# Calculated minimum optical phonon frequency and lattice parameter a for crystals with the half-Heusler structure

For 16 crystals with the half-Heusler structure, minimum optical phonon frequency and lattice parameter a were calculated with PET-OMat-S in UPET and are given in the table.

<table>
<tr><th>crystal</th><th>min. optical phonon at Γ (cm⁻¹)</th><th>a (Å)</th></tr>
<tr><td>CuPtIr</td><td>102.6</td><td>5.741</td></tr>
<tr><td>TaGaPt</td><td>170.6</td><td>6.062</td></tr>
<tr><td>NiCuPt</td><td>139.6</td><td>5.620</td></tr>
<tr><td>MgAuN</td><td>−240.5</td><td>5.583</td></tr>
<tr><td>PdSiC</td><td>90.2</td><td>5.457</td></tr>
<tr><td>HfTiSi</td><td>136.6</td><td>6.287</td></tr>
<tr><td>PdRuGe</td><td>187.7</td><td>5.800</td></tr>
<tr><td>TmNiP</td><td>197.7</td><td>5.892</td></tr>
<tr><td>PdMoSi</td><td>182.7</td><td>5.911</td></tr>
<tr><td>AlCuAg</td><td>160.1</td><td>5.918</td></tr>
<tr><td>ZnHF</td><td>132.9</td><td>4.975</td></tr>
<tr><td>PtSiC</td><td>162.6</td><td>5.483</td></tr>
<tr><td>HfAlAu</td><td>153.3</td><td>6.282</td></tr>
<tr><td>YPtSn</td><td>87.1</td><td>6.657</td></tr>
<tr><td>MnAuSn</td><td>139.8</td><td>6.366</td></tr>
<tr><td>HfPtSn</td><td>143.6</td><td>6.379</td></tr>
</table>

The lattice parameter a and the minimum optical phonon frequency did not follow each other in any clear way here. A mean minimum optical phonon frequency of 17.5 cm⁻¹ was found for the 3 crystals that contain gold, and of 145.7 cm⁻¹ for the others. In the table of phonon frequencies, a negative entry marked an imaginary frequency, which showed that the structure was not stable in this form.